We calculated the band gap, ionisation energy and electron affinity of 14 single layers with HSE03. The runs were done in VASP. The table shows the results. The geometries used here were relaxed with another method, r2SCAN.

```json
[
  {"crystal": "GaTe", "band gap (eV)": 2.031, "ionisation energy (eV)": 5.6, "electron affinity (eV)": 3.586},
  {"crystal": "Hf2Se3S", "band gap (eV)": 1.237, "ionisation energy (eV)": 6.1, "electron affinity (eV)": 4.883},
  {"crystal": "Ga2InTe3", "band gap (eV)": 2.015, "ionisation energy (eV)": 5.6, "electron affinity (eV)": 3.622},
  {"crystal": "ZrSn2Se5S", "band gap (eV)": 0.923, "ionisation energy (eV)": 6.4, "electron affinity (eV)": 5.512},
  {"crystal": "GeSeS", "band gap (eV)": 0.593, "ionisation energy (eV)": 6.2, "electron affinity (eV)": 5.582},
  {"crystal": "ZrSn2Se6", "band gap (eV)": 0.847, "ionisation energy (eV)": 6.4, "electron affinity (eV)": 5.524},
  {"crystal": "ZrSeS", "band gap (eV)": 1.379, "ionisation energy (eV)": 6.4, "electron affinity (eV)": 5.013},
  {"crystal": "InTe", "band gap (eV)": 1.951, "ionisation energy (eV)": 5.7, "electron affinity (eV)": 3.782},
  {"crystal": "PtSnSe2S2", "band gap (eV)": 1.906, "ionisation energy (eV)": 6.5, "electron affinity (eV)": 4.622},
  {"crystal": "ZrSn2S6", "band gap (eV)": 1.652, "ionisation energy (eV)": 7.2, "electron affinity (eV)": 5.519},
  {"crystal": "GaInTe2", "band gap (eV)": 2.010, "ionisation energy (eV)": 5.7, "electron affinity (eV)": 3.669},
  {"crystal": "SnSeS", "band gap (eV)": 1.545, "ionisation energy (eV)": 6.6, "electron affinity (eV)": 5.074},
  {"crystal": "Sn3Se2S4", "band gap (eV)": 1.883, "ionisation energy (eV)": 7.0, "electron affinity (eV)": 5.081},
  {"crystal": "GaIn5Te6", "band gap (eV)": 1.942, "ionisation energy (eV)": 5.7, "electron affinity (eV)": 3.780}
]
```

The largest value of the band gap is 2.031 eV, for GaTe. The smallest is 0.593 eV, for GeSeS. Crystals with a larger electron affinity mostly have a smaller band gap. The tendency does not hold for ZrSn2S6 and Hf2Se3S. The electron affinity of ZrSn2S6 is larger (5.519 eV, against 4.883 eV for Hf2Se3S). Its band gap is larger (1.652 eV, against 1.237 eV). Compare also Sn3Se2S4 with ZrSeS. Sn3Se2S4 has the larger electron affinity of the two (5.081 eV and 5.013 eV). Even so, the band gap of Sn3Se2S4 is larger: 1.883 eV, against 1.379 eV for ZrSeS. ZrSn2Se6 and ZrSn2S6 have nearly the same electron affinity, 5.524 eV and 5.519 eV. Their band gap differs clearly: 0.847 eV against 1.652 eV.